Each row of the table is one of 6 crystals that contain germanium. The columns give c-axis Drude plasma energy, c-axis product of resistivity and mean free path and volume per atom, calculated with r2SCAN and the unnamed program.

```
crystal,structure,c-axis Drude plasma energy (eV),c-axis product of resistivity and mean free path (×10⁻¹⁶ Ω m²),volume per atom (Å³)
LaAu2Ge2,I4/mmm,5.279,14.78,20.945
WMoGe,P3m1,3.186,18.37,15.628
TiVGe,P4/nmm,2.825,20.39,14.951
TiWGe4,P4/mmm,3.725,21.28,15.413
WSiGe,I4mm,2.798,46.13,14.225
ZrGeSb,P4/nmm,2.337,62.26,21.189
```

The volume per atom ranges from 14.225 Å³ for WSiGe to 21.189 Å³ for ZrGeSb. So ZrGeSb has the largest value, and WSiGe has the smallest. Sorting by the volume per atom does not put the c-axis product of resistivity and mean free path in any clear order. The two quantities appear unrelated here. We now average the volume per atom over two groups. For the 3 crystals that contain tungsten, the mean is 15.089 Å³. For all others it is 19.028 Å³.